**A survey of crystals of three elements: computed elastic constant C33, bulk modulus and elastic constant C11**

The following table reports calculated values of the elastic constant C33, bulk modulus and elastic constant C11 for 13 crystals of three elements, obtained at the PET-OMAD-S level in UPET.

| crystal | C33 (GPa) | bulk modulus (GPa) | C11 (GPa) |
|---|---|---|---|
| SrCu2O2 (I4_1/amd) | 203.11 | 77.43 | 103.87 |
| SrAgGe3 (I4mm) | 90.94 | 63.04 | 82.04 |
| Si3Ge4Pb (P3m1) | 134.55 | 63.58 | 111.36 |
| In3Au2Sn (R3m) | 83.72 | 67.66 | 83.46 |
| Ga5InP6 (P3m1) | 160.56 | 74.72 | 130.45 |
| ZnGeO3 (R-3) | 253.91 | 180.48 | 349.13 |
| TaVN2 (P321) | 633.95 | 295.58 | 484.87 |
| Cd2HgSe3 (I-4m2) | 60.84 | 50.91 | 75.25 |
| AlCu2Ag (R3m) | 231.16 | 128.04 | 209.66 |
| Sc4AlN5 (I4/m) | 400.95 | 209.03 | 413.63 |
| HfNb3N4 (P-6m2) | 484.90 | 277.95 | 477.69 |
| Ga2In5P7 (R3m) | 131.24 | 68.20 | 117.30 |
| Zn4BeTe5 (I-4m2) | 72.87 | 50.30 | 88.56 |

In most of these crystals a higher bulk modulus is matched by a higher elastic constant C33, although this holds as a tendency rather than a rule. One departure from the trend concerns In3Au2Sn and SrAgGe3. Although the bulk modulus of In3Au2Sn is higher, at 67.66 GPa compared with 63.04 GPa, its elastic constant C33 is lower, 83.72 GPa against 90.94 GPa.

Averaged over the 3 crystals that contain nitrogen, the bulk modulus is 260.85 GPa, while the other crystals average 82.44 GPa. Of the crystals in the table, TaVN2 has the highest bulk modulus, at 295.58 GPa, while Zn4BeTe5 has the lowest, at 50.30 GPa.